For each of 12 point defects in crystals that contain vanadium, the table gives density of states near the Fermi level and maximum atomic spin moment. These are LDA results obtained with SIESTA 5.4.2. Structures: relaxed with PBEsol prior to these calculations.

```
crystal,crystal structure,defect,DOS within 0.4 eV of the Fermi level (states/eV per atom),max. spin moment of an atom (μB)
ZrVCoSi2,I-4m2,10% Ge,0.977,0.79
VClO,–,"O vacancy, sheet, cell of 23 atoms",0.847,1.90
VFe2N3,P3m1,"Mn-doped, cell of 24 atoms",0.740,1.05
VSe2,–,"Sb-doped, sheet, cell of 36 atoms",0.636,0.57
TiVSi4,Amm2,"Mn-doped, cell of 36 atoms",0.500,1.02
NbVIr2O8,Pmmm,"F-doped, cell of 24 atoms",0.472,0.00
VWN2,P-6m2,16.7% Co,0.440,0.85
HfTiVN3,P3m1,"Hf vacancy, cell of 23 atoms",0.389,0.00
Mg2VO4,spinel,"Cr-doped, cell of 28 atoms",0.357,1.99
NbVO4,Imm2,"V vacancy, cell of 23 atoms",0.331,0.93
Hf2TiVO8,P2/m,"V-on-Hf antisite, cell of 24 atoms",0.303,1.02
VMnO4,Cmmm,"Mn vacancy, cell of 23 atoms",0.274,2.54
```

In this table, density of states near the Fermi level does not follow maximum atomic spin moment in any clear way. Crystals that contain oxygen (6 of them) average 1.40 μB in maximum atomic spin moment. The remaining crystals average 0.71 μB.